### A table of crystals that contain silicon with their degree of spin polarisation near the Fermi level, density of states near the Fermi level and net spin moment per atom

Calculations with MS2 in VASP give the degree of spin polarisation near the Fermi level, density of states near the Fermi level and net spin moment per atom for the 6 crystals that contain silicon in the table below. The crystal structures used here had been relaxed beforehand with PBEsol. The mean atomic mass is fixed by the composition, so it is given here without any calculation.

```
crystal     structure  mean atomic mass (u)  degree of spin polarisation (%)  DOS within 0.2 eV of the Fermi level (states/eV per atom)  net moment per atom (μB)
CeAu2Si2       I4/mmm                 118.0                             73.5                                                       0.97                     0.199
Mn2Ni4AuSi       R-3m                  71.2                             34.9                                                       0.68                     1.145
CoPtRu2Si4         Pm                  71.1                             11.2                                                       0.20                     0.028
Mn2Ni4HgSi       R-3m                  71.7                             27.4                                                       0.62                     1.095
Co2SiGe        Pmn2_1                  54.6                              8.2                                                       0.25                     0.246
MnGa2SiO6       P-6m2                  31.8                             20.8                                                       0.09                     0.467
```

Of all the crystals in the table, CeAu2Si2 has the highest degree of spin polarisation near the Fermi level, 73.5 %, and Co2SiGe the lowest, 8.2 %. On the whole, the mean atomic mass is higher where the degree of spin polarisation near the Fermi level is higher, although this is a tendency and not a strict rule. Mn2Ni4AuSi and Mn2Ni4HgSi go against this. Although Mn2Ni4AuSi has the higher degree of spin polarisation near the Fermi level of the two (34.9 % and 27.4 %), its mean atomic mass of 71.2 u is lower than the 71.7 u of Mn2Ni4HgSi.